## The bulk modulus and formation energy of crystals that contain tantalum from calculation

I calculated the bulk modulus and formation energy of 8 crystals that contain tantalum with PET-OMAD-S, using UPET, and collect the results in the table below.

```
crystal            bulk modulus (GPa)  formation energy (eV/atom)
LiTa2Mo (Heusler)               168.3                        0.18
TaNb2WGe4 (R3m)                 144.6                        0.11
Ta6SnSb (F4_132)                183.7                       −0.12
Ta2PtW (P4/mmm)                 248.7                       −0.28
Ta2PtRu (I4/mmm)                253.9                       −0.47
Ta3P2C (R32)                    230.1                       −0.63
ZrTa2B6 (R-3m)                  257.6                       −0.86
Ta2Nb4N3 (C2/m)                 242.8                       −1.08
```

Of the crystals in the table, LiTa2Mo has the highest formation energy, 0.18 eV/atom, and Ta2Nb4N3 has the lowest, −1.08 eV/atom. I observe a general tendency for the bulk modulus to be lower in crystals whose formation energy is higher, with some exceptions. An exception is Ta2PtW: its formation energy of −0.28 eV/atom is higher than that of Ta3P2C (−0.63 eV/atom), but its bulk modulus is higher, 248.7 GPa compared with 230.1 GPa.